Calculated with PET-OMAD-S in UPET 0.3.1, the mean nearest-neighbour distance and surface energy of 10 films that contain selenium are collected in the table below.

| crystal | crystal structure | film | mean nearest-neighbour distance (Å) | surface energy (J/m²) |
|---|---|---|---|---|
| Cu3Se2(100) | P-42_1m | 9.4 Å | 2.334 | 1.15 |
| GaCuSe2(110) | I-42d | 7.9 Å | 2.350 | 0.39 |
| Zn3TeSeS(100) | Imm2 | 8.1 Å | 2.374 | 0.35 |
| Zn2SeS(11-20) | P3m1 | 3.9 Å | 2.277 | 0.34 |
| Cd3TeSeS(010) | Imm2 | 4.4 Å | 2.545 | 0.27 |
| Li2Bi2Se3S(100) | Imm2 | 14.0 Å | 2.710 | 0.27 |
| Zn2Cd2TeSe3(010) | Cm | 8.4 Å | 2.483 | 0.24 |
| Cd2TeSe(11-20) | P3m1 | 4.5 Å | 2.615 | 0.22 |
| Pb2SeS(110) | P4mm | 18.4 Å | 2.831 | 0.21 |
| CsGaSe3(010) | P2_1/c | 12.8 Å | 2.626 | 0.09 |

Where the surface energy is higher, the mean nearest-neighbour distance is usually smaller. The tendency does not hold for GaCuSe2(110) and Zn2SeS(11-20). Of the two, GaCuSe2(110) has the higher surface energy (0.39 J/m² against 0.34 J/m²), while its mean nearest-neighbour distance is larger: 2.350 Å against 2.277 Å. Among these crystals, Pb2SeS(110) has the largest mean nearest-neighbour distance, at 2.831 Å, while Zn2SeS(11-20) has the smallest, at 2.277 Å.